## Density and minimum direct gap of crystals that contain zinc

This section looks at 14 crystals that contain zinc. For each of them, the density and minimum direct gap were calculated with PBEsol, using Quantum ESPRESSO 7.5.

```
crystal      structure  density (g/cm³)  minimum direct gap (eV)
MgZn3Hg2Te6         Cm             6.19                     0.38
ZnBeHg2Te4        Pmm2             6.94                     0.39
MgZnCd2Se4      P222_1             5.02                     1.09
MgZn3O4          P-43m             5.00                     1.28
Mg3ZnO4         I4/mmm             4.44                     3.63
Mg3ZnO4           Pmm2             3.77                     2.82
ZnCd3S4          P-4m2             4.73                     1.13
ZnCd5Te6            R3             5.81                     0.71
Zn4SiGeO8          I-4             4.98                     2.42
ZnSiAsP             Cc             4.15                     1.02
Zn2HgS3           Imm2             5.63                     0.90
MgZn4O5          I-4m2             5.15                     1.02
MgZn3O4          I-42m             5.00                     1.29
ZnCd4Te5           R3m             5.79                     0.61
```

In most cases, a crystal with a higher density has a smaller minimum direct gap. An exception is MgZn3O4 (I-42m): its density is higher than that of ZnSiAsP (5.00 g/cm³ against 4.15 g/cm³), yet its minimum direct gap is larger (1.29 eV against 1.02 eV). For the crystals that contain tellurium, 4 in total, the mean density is 6.18 g/cm³. For the rest it is 4.79 g/cm³.